# Exercise: shear modulus, formation energy and bulk modulus for a set of crystals that contain aluminium

In the table, 18 crystals that contain aluminium appear with their shear modulus, formation energy and bulk modulus. Each value was calculated with SevenNet-l3i5+D3(BJ) in SevenNet 0.13.0.

| crystal | structure | shear modulus (GPa) | formation energy (eV/atom) | bulk modulus (GPa) |
|---|---|---|---|---|
| AlInCu2Te4 | I-4 | 19.1 | −0.23 | 54 |
| Al3In2As5 | C2 | 26.4 | −0.33 | 62 |
| Al5SbAs2P2 | Imm2 | 30.8 | −0.40 | 72 |
| Al4GaP5 | I-4 | 41.5 | −0.56 | 92 |
| Al3In3Se4S2 | Cm | 10.9 | −0.60 | 24 |
| Al2Cd2Se5 | P-3m1 | 17.2 | −0.65 | 40 |
| Al2GaInN4 | P-42m | 87.9 | −0.87 | 171 |
| Sc2AlGaSe6 | Cm | 19.7 | −1.12 | 52 |
| AlInCu2O4 | P2/m | 52.8 | −1.56 | 159 |
| Zn2AlIn3O8 | R-3m | 63.5 | −1.81 | 157 |
| ScAlCu2O4 | P-3m1 | 50.5 | −2.18 | 156 |
| ScAlCu2O4 | P2/m | 54.7 | −2.19 | 159 |
| RbHf2AlSO5 | Pmmm | 69.2 | −2.55 | 131 |
| Al3InO6 | Cm | 74.0 | −2.66 | 164 |
| NaLiAl2O4 | C2/m | 95.9 | −2.73 | 146 |
| YAl2InO6 | Imm2 | 97.2 | −2.84 | 191 |
| Ca4Al6SO12 | I-43m | 29.4 | −3.03 | 92 |
| YAlO3 | Imma | 89.8 | −3.40 | 194 |

Reading down the column, we found the highest shear modulus for YAl2InO6 (97.2 GPa) and the lowest shear modulus for Al3In3Se4S2 (10.9 GPa). The table showed a tendency for the shear modulus to be higher in crystals whose bulk modulus was higher.

One exception was AlInCu2O4. Its bulk modulus of 159 GPa was higher than the 146 GPa of NaLiAl2O4, but its shear modulus of 52.8 GPa was lower than the 95.9 GPa of NaLiAl2O4. Averaged over the 3 crystals that contain selenium, the shear modulus was 15.9 GPa. The remaining crystals averaged 58.8 GPa.